Calculated bulk modulus, shear modulus and elastic constant C44 of crystals that contain chlorine

The table lists the bulk modulus, shear modulus and elastic constant C44 of 14 crystals that contain chlorine, calculated with PET-MAD-S 1.6+D3(BJ) in UPET 0.3.1.

\begin{tabular}{lrrrr}
\hline
crystal & structure & bulk modulus (GPa) & shear modulus (GPa) & C44 (GPa) \\
\hline
BaCaNCl & R3m & 51.63 & 29.89 & 31 \\
LaTeCl & P6\_3mc & 45.59 & 18.32 & 20 \\
Zn2NCl & P3m1 & 58.80 & 32.50 & 19 \\
TiAsCl & P3m1 & 39.62 & 27.92 & 17 \\
LiAsCl6 & R-3 & 22.39 & 13.66 & 11 \\
MgZnCl4 & P-4m2 & 19.28 & 8.75 & 10 \\
CuBiPCl & P3m1 & 33.96 & 15.84 & 8 \\
ZnCd2Cl6 & P-3m1 & 24.55 & 11.43 & 7 \\
Zn3CdBr2Cl6 & P3m1 & 25.70 & 12.47 & 7 \\
ZnCd3Br2Cl6 & P3m1 & 23.63 & 11.03 & 7 \\
MgCl2 & R-3m & 23.02 & 14.42 & 6 \\
TiPbCl6 & R3 & 13.52 & 5.00 & 6 \\
CsSnCl3 & cubic perovskite & 25.56 & 10.44 & 6 \\
AuCl & P4\_2/ncm & 15.24 & 4.16 & 4 \\
\hline
\end{tabular}

Among these crystals, the elastic constant C44 is highest for BaCaNCl (31 GPa) and lowest for AuCl (4 GPa). As a tendency, the shear modulus increases with the elastic constant C44. Compared with MgCl2, MgZnCl4 goes against the tendency. Its elastic constant C44 is higher (10 GPa against 6 GPa), but its shear modulus is lower (8.75 GPa against 14.42 GPa).